# Results for crystals of space group C2 that contain oxygen: band gaps

Listed here are band gaps for 17 crystals of space group C2 that contain oxygen. The values were obtained from calculations with HSE03 in VASP. Before these calculations, the structures were relaxed with PBE. Values of mean atomic mass are taken from the formula and were not calculated.

```json
[
  {"crystal": "HfSi2O6", "band gap (eV)": 6.429, "mean atomic mass (u)": 36.7},
  {"crystal": "ScGaSi2O7", "band gap (eV)": 5.548, "mean atomic mass (u)": 25.7},
  {"crystal": "Na4SiCO6", "band gap (eV)": 4.362, "mean atomic mass (u)": 19.0},
  {"crystal": "CdGe2SnO7", "band gap (eV)": 3.072, "mean atomic mass (u)": 44.4},
  {"crystal": "Si3SnO8", "band gap (eV)": 5.009, "mean atomic mass (u)": 27.6},
  {"crystal": "ZrSiO4", "band gap (eV)": 6.075, "mean atomic mass (u)": 30.6},
  {"crystal": "Cu4SiCO6", "band gap (eV)": 2.717, "mean atomic mass (u)": 32.5},
  {"crystal": "TiSi2O6", "band gap (eV)": 5.546, "mean atomic mass (u)": 22.2},
  {"crystal": "Si2GeO6", "band gap (eV)": 6.203, "mean atomic mass (u)": 25.0},
  {"crystal": "CdSi2SnO7", "band gap (eV)": 4.024, "mean atomic mass (u)": 36.3},
  {"crystal": "ZrSi2O6", "band gap (eV)": 6.521, "mean atomic mass (u)": 27.0},
  {"crystal": "HfSiO4", "band gap (eV)": 5.993, "mean atomic mass (u)": 45.1},
  {"crystal": "SiGeO4", "band gap (eV)": 5.907, "mean atomic mass (u)": 27.5},
  {"crystal": "ScInSi2O7", "band gap (eV)": 4.961, "mean atomic mass (u)": 29.8},
  {"crystal": "TiSi3O8", "band gap (eV)": 5.881, "mean atomic mass (u)": 21.7},
  {"crystal": "NaLiB2O4", "band gap (eV)": 8.273, "mean atomic mass (u)": 14.4},
  {"crystal": "Li4SiCO6", "band gap (eV)": 5.264, "mean atomic mass (u)": 13.7}
]
```

The largest band gap in the table is found for NaLiB2O4 (8.273 eV), the smallest for Cu4SiCO6 (2.717 eV). No clear relation between the band gap and the mean atomic mass is seen in this table.